### Results for films with (11-20) faces that contain nitrogen: mean nearest-neighbour distance and band gap

This table gives calculated values of the mean nearest-neighbour distance and band gap for 11 films with (11-20) faces that contain nitrogen. All calculations were carried out with r2SCAN in VASP.

```
crystal         crystal structure   film  mean nearest-neighbour distance (Å)  band gap (eV)
Zr2CN(11-20)                 R-3m  8.2 Å                                2.213            0.0
HfTaN2(11-20)               P-6m2  9.0 Å                                2.131            0.0
TaNbCN(11-20)                P3m1  7.5 Å                                2.095            0.0
GaInAsN(11-20)               P3m1  5.6 Å                                2.074            0.7
ZrTiN2(11-20)                R-3m  7.8 Å                                2.068            0.0
Ta2CN(11-20)                 P3m1  4.8 Å                                2.019            0.0
AlGaPN(11-20)                P3m1  7.0 Å                                1.978            1.6
Al2PN(11-20)                 P3m1  6.9 Å                                1.955            2.0
MgSiN2(11-20)                R-3m  4.2 Å                                1.883            0.9
ScAl3N4(11-20)               P3m1  4.8 Å                                1.856            2.3
ZnGeN2(11-20)                 R3m  6.4 Å                                1.838            1.0
```

If the crystals are compared in pairs, the one with the larger band gap usually has the smaller mean nearest-neighbour distance. GaInAsN(11-20) and Ta2CN(11-20) go against this tendency. The band gap is larger for GaInAsN(11-20) (0.7 eV) than for Ta2CN(11-20) (0.0 eV), whereas the mean nearest-neighbour distance of GaInAsN(11-20), 2.074 Å, is larger than that of Ta2CN(11-20), 2.019 Å. At the top of the range for mean nearest-neighbour distance is Zr2CN(11-20), with 2.213 Å. At the bottom is ZnGeN2(11-20), with 1.838 Å.